## Computed densities of states near the Fermi level of some crystals of four elements

The table collects calculated densities of states near the Fermi level for 7 crystals of four elements. The method was PW91, and the program GPAW 26.7.0. The calculations use structures that had previously been relaxed with rev-vdW-DF2. Unlike the other columns, the mean atomic mass was not calculated but taken from the formula.

```
crystal	structure	DOS within 0.2 eV of the Fermi level (states/eV per atom)	mean atomic mass (u)
WPbSe2S2	P3m1	0.6	102.18
Zr2Si3Sn2C3	P3m1	0.5	54.02
NbWSeS3	P3m1	0.5	75.32
ZrPtMoSe6	R3	0.4	95.12
Si3Sn2Pb2C3	P3m1	0.3	77.21
GeSnPbC	P3m1	0.3	102.64
Si3Ge2Sn2C3	P3m1	0.2	50.30
```

The density of states near the Fermi level and the mean atomic mass of these crystals do not appear to be related in any clear way. The density of states near the Fermi level ranges from 0.2 states/eV per atom for Si3Ge2Sn2C3 to 0.6 states/eV per atom for WPbSe2S2.